Each row gives one of 8 point defects in crystals that contain lutetium, with the maximum atomic spin moment and gap between filled and empty levels calculated with r2SCAN in VASP. The crystal structures were relaxed with PBE beforehand.

| crystal | crystal structure | defect | max. spin moment of an atom (μB) | gap between filled and empty levels (eV) |
|---|---|---|---|---|
| LaLuTa2O8 | C2 | Hf-doped, cell of 24 atoms | 0.20 | 0.00 |
| NaLuO2 | I4_1/amd | Pb-doped, cell of 32 atoms | 0.28 | 0.90 |
| LuBi2ClO4 | P4/mmm | Bi interstitial, cell of 33 atoms | 0.47 | 0.02 |
| LuYTa2O8 | P2 | Li interstitial, cell of 25 atoms | 0.48 | 0.00 |
| LuYSi2O7 | C2 | 14.3% N | 0.56 | 1.40 |
| LuYO3 | P3m1 | 16.7% Zr | 0.60 | 0.00 |
| LuScTa2O8 | P2 | Mo-doped, cell of 24 atoms | 0.83 | 0.71 |
| LuTaO4 | P2/c | Ir-doped, cell of 24 atoms | 1.14 | 0.25 |

Across these crystals, the maximum atomic spin moment gives no clear guide to the gap between filled and empty levels.